# Table of elastic constant C11, elastic constant C44 and bulk modulus for crystals that contain germanium

Using UPET, I obtained the elastic constant C11, elastic constant C44 and bulk modulus of 9 crystals that contain germanium at the PET-MAD-S 1.6 level. These calculated values are listed in the table.

```
crystal              C11 (GPa)  C44 (GPa)  bulk modulus (GPa)
HfSi4GeN8 (R3m)          538.4     180.15                 256
TiMoGe2 (P4mm)           250.9      61.27                 144
Ti2GeSnC2 (P3m1)         163.3      43.32                 118
Ti3AlGe2 (P6_3/mmc)      119.6     103.04                 103
Ge3C (P-3m1)             173.0      44.48                  99
Si4Ge2SnC (P3m1)         126.3      43.55                  84
Ge7C (P-43m)             133.7      63.42                  81
Ge3SeS2 (P-3m1)          102.8      55.77                  57
SiGeSn2 (R3m)             76.0      22.42                  50
```

Crystals with a higher elastic constant C11 tend to have a higher bulk modulus as well, although the trend is not strict. An exception is Ge7C: its elastic constant C11 of 133.7 GPa is higher than that of Ti3AlGe2 (119.6 GPa), but its bulk modulus is lower, 81 GPa compared with 103 GPa. I find the highest bulk modulus for HfSi4GeN8 (256 GPa) and the lowest bulk modulus for SiGeSn2 (50 GPa).